Calculated change in volume per atom and distance to the site's neighbours of point defects in crystals that contain tin

This table covers 14 point defects in crystals that contain tin. Its columns give the change in volume per atom and distance to the site's neighbours, computed with PET-OMat-S using UPET 0.3.1.

| crystal | crystal structure | defect | change in volume (%) | mean distance to neighbours (Å) |
|---|---|---|---|---|
| Ge2SnN4 | Cc | Al-doped, cell of 28 atoms | -0.078 | 1.92 |
| Si5GeSn2 | Cmm2 | As-doped, cell of 32 atoms | 0.613 | 2.59 |
| Si5Ge2SnC4 | P3m1 | N-doped, cell of 36 atoms | 0.146 | 2.03 |
| SnSO | P2_13 | Ta-doped, cell of 24 atoms | 0.398 | 1.95 |
| GeSnO4 | P-42_1m | In-doped, cell of 24 atoms | 1.225 | 2.14 |
| CaLiSn | P-6m2 | Zn-doped, cell of 36 atoms | -0.718 | 2.82 |
| K2SnAs2 | Ibam | Sb-doped, cell of 30 atoms | 0.464 | 2.66 |
| Si7SnC8 | Cm | 6.25% N | -0.599 | 1.98 |
| Rb2Sn2O3 | R-3m | Na-doped, cell of 28 atoms | -0.910 | 2.93 |
| ZnSnO3 | R32 | Bi-doped, cell of 40 atoms | 3.782 | 2.35 |
| Si2Ge2SnC | Imm2 | Bi-doped, cell of 30 atoms | 1.571 | 2.57 |
| Si5GeSnC5 | R3 | In-doped, cell of 24 atoms | 3.858 | 2.19 |
| Ge11Sn5 | P3m1 | 6.67% Bi | 0.846 | 2.78 |
| WSn3O8 | Pmmm | 11.1% Ga | -1.747 | 2.06 |

Does the change in volume per atom follow the distance to the site's neighbours? In this table, not in any clear way. Na-doped Rb2Sn2O3 has the largest distance to the site's neighbours here, 2.93 Å. Al-doped Ge2SnN4 has the smallest, 1.92 Å.